Below are 9 point defects in crystals that contain iron with their maximum atomic spin moment and density of states near the Fermi level. The values come from PBE calculations in GPAW 26.7.0. The geometries used here come from relaxations with PBEsol.

| crystal | crystal structure | defect | max. spin moment of an atom (μB) | DOS within 0.4 eV of the Fermi level (states/eV per atom) |
|---|---|---|---|---|
| FeCo3 | Cu3Au type | Co vacancy, cell of 31 atoms | 2.52 | 1.18 |
| TaFe2 | P6_3/mmc | 12.5% Zn | 1.35 | 1.07 |
| Mn3Fe3Si2 | P-6m2 | 16.7% Ga | 1.49 | 1.05 |
| Fe | bcc | 3.12% Mn | 2.25 | 0.94 |
| Fe2Co3Ni3 | Fmmm | 16.7% Al | 2.60 | 0.91 |
| Fe7Co | Im-3m | Co vacancy, cell of 31 atoms | 2.33 | 0.91 |
| Fe5CuSe6 | P-3m1 | 16.7% P | 1.23 | 0.83 |
| FeNiPdPt | Pmmm | 25% Co | 3.03 | 0.82 |
| Fe2P | P-62m | 16.7% Ni | 2.05 | 0.76 |

No clear link between the maximum atomic spin moment and the density of states near the Fermi level can be seen here.